Net spin moment per atom and density of states near the Fermi level of crystals of space group P4/mmm from calculation

We calculated the net spin moment per atom and density of states near the Fermi level of 12 crystals of space group P4/mmm using RPBE as implemented in Quantum ESPRESSO 7.5, and the results are collected in the following table. The geometries were taken from earlier relaxations performed with PBE.

```
crystal    net moment per atom (μB)  DOS within 0.2 eV of the Fermi level (states/eV per atom)
Fe3Co2Pt                      2.049                                                       0.67
Mn2ZnPd                       1.973                                                       0.58
Mn2ZnCd                       1.642                                                       0.82
MnFe3Co2                      2.072                                                       0.78
Mn2ZnAg                       1.774                                                       0.87
LaFeSO2                       0.664                                                       0.54
Ba2NbRuO6                     0.127                                                       0.25
Fe3Co2Pd                      2.051                                                       0.64
Fe3Co2Ni                      2.080                                                       0.85
Fe2CoPd                       1.949                                                       0.66
LaVSO2                        0.326                                                       0.54
TiNbPb2O6                     0.052                                                       0.25
```

A larger net spin moment per atom is mostly found in crystals whose density of states near the Fermi level is also higher. Not all pairs follow the trend. For Mn2ZnCd, the density of states near the Fermi level is higher than for Fe3Co2Pd (0.82 states/eV per atom against 0.64 states/eV per atom), while the net spin moment per atom of Mn2ZnCd (1.642 μB) is smaller than that of Fe3Co2Pd (2.051 μB).